### Table: change in volume per atom and distance to the site's neighbours of point defects in crystals that contain magnesium

The table below gives the change in volume per atom and distance to the site's neighbours of 15 point defects in crystals that contain magnesium, all calculated with MACE-MPA-0 in MACE 0.3.16.

```
crystal      crystal structure                                                               defect  change in volume (%)  mean distance to neighbours (Å)
MgPbO3                     R3c                                           Cu-doped, cell of 40 atoms                −0.184                            2.083
K2MgH4                  I4/mmm  Eu-doped, +3.6% biaxial strain in the (001) plane, cell of 63 atoms                −0.246                            2.577
La2MgNi2                P4/mbm                                                             12.5% Zn                 1.746                            2.587
MgZnO2                    P3m1                                                             16.7% Cl                11.379                            2.563
MgZn2CdO4                 P3m1                                           Ni-doped, cell of 32 atoms                −0.310                            2.013
MgSe               zinc blende                                           Ge-doped, cell of 54 atoms                 0.933                            2.601
MgAl2O4                   Imma                                                              12.5% F                 3.441                            2.112
MgZn3O4                  Pm-3m                                           Sb-doped, cell of 32 atoms                 4.713                            2.305
MgCu4Sn                  F-43m                                           In-doped, cell of 24 atoms                 1.170                            3.009
MgCd5Te3S3                  Pm                                                               20% Al                −3.227                            2.619
MgZnAl4O8                F-43m                                                              3.12% N                 0.822                            1.923
BaLi2MgP2O8                P-3                                           As-doped, cell of 42 atoms                 1.352                            1.719
Mg4ZnO5                   Immm                                           Cl-doped, cell of 50 atoms                 2.888                            2.379
Mg2ZnO3                  P-6m2                                                             8.33% Cu                 0.061                            2.111
MgCu2Sn               P6_3/mmc                                           Pb-doped, cell of 24 atoms                 1.371                            3.033
```

Comparing change in volume per atom with distance to the site's neighbours across these crystals, I find no recognisable pattern. With a distance to the site's neighbours of 2.587 Å, La2MgNi2 with 12.5% Zn is very close to MgZnO2 with 16.7% Cl at 2.563 Å. Their change in volume per atom is another matter, at 1.746 % and 11.379 % respectively. The change in volume per atom is largest for MgZnO2 with 16.7% Cl, at 11.379 %, and smallest for MgCd5Te3S3 with 20% Al, at −3.227 %.